Crystals that contain oxygen and their effective electron mass and formation energy

The table below lists the effective electron mass and formation energy of 16 crystals that contain oxygen, as calculated with PBE in GPAW.

| crystal | structure | electron mass (mₑ) | formation energy (eV/atom) |
|---|---|---|---|
| K3SO2 | P3 | 0.693 | -1.04 |
| HfTiGe2O6 | Pmm2 | 0.472 | -2.21 |
| Hf2SiPbO8 | P2 | 0.664 | -2.46 |
| SiGeSn4O8 | P3m1 | 1.057 | -1.37 |
| SiGe3O8 | Immm | 0.254 | -1.81 |
| NbAlO4 | Cmmm | 0.854 | -2.75 |
| Ba3HfTi2O9 | Amm2 | 0.863 | -3.13 |
| HfSnPb2O6 | I4/m | 0.317 | -1.94 |
| SrTiO3 | P4mm | 0.609 | -3.12 |
| BaSrHf2O6 | P4_2/mcm | 0.545 | -3.30 |
| CaTiO3 | cubic perovskite | 0.568 | -3.06 |
| SiGeO4 | P2_1 | 0.590 | -2.10 |
| WGeO5 | Pmc2_1 | 0.652 | -1.74 |
| In2Cd3GeO8 | Cm | 0.133 | -1.30 |
| Si3GeO8 | C2/m | 0.418 | -2.28 |
| SnSiO4 | P-42_1m | 0.264 | -1.98 |

At the upper end of the range of effective electron masses stands SiGeSn4O8 with 1.057 mₑ, and at the lower end In2Cd3GeO8 with 0.133 mₑ. Knowing the formation energy of a crystal in the table gives little indication of its effective electron mass.